### Calculated density of states near the Fermi level, lattice parameter b and lattice parameter c of crystals of space group Pmmn that contain carbon

Calculations with r2SCAN, carried out in the unnamed plane-wave code, yielded the density of states near the Fermi level, lattice parameter b and lattice parameter c of the 9 crystals of space group Pmmn that contain carbon shown in the table.

| crystal | DOS within 0.2 eV of the Fermi level (states/eV per atom) | b (Å) | c (Å) |
|---|---|---|---|
| Ti2CN | 0.3 | 4.2723 | 6.067 |
| TiTaC2 | 0.3 | 4.4063 | 6.212 |
| Nb2CN | 0.4 | 4.4256 | 6.337 |
| Hf2CN | 0.2 | 4.5710 | 6.502 |
| Zr2CN | 0.2 | 4.6394 | 6.592 |
| Ti2SiC | 0.3 | 4.8443 | 7.293 |
| Hf2SiC | 0.2 | 5.1099 | 7.515 |
| Zr2SiC | 0.2 | 5.1674 | 7.576 |
| Ta2SiC | 0.5 | 4.7848 | 7.610 |

The largest lattice parameter c in the table is found for Ta2SiC (7.610 Å), the smallest for Ti2CN (6.067 Å). A larger lattice parameter b is in general accompanied by a larger lattice parameter c. One departure is seen for Hf2SiC, whose lattice parameter b of 5.1099 Å is larger than the 4.7848 Å of Ta2SiC, while its lattice parameter c of 7.515 Å is smaller than the 7.610 Å of Ta2SiC.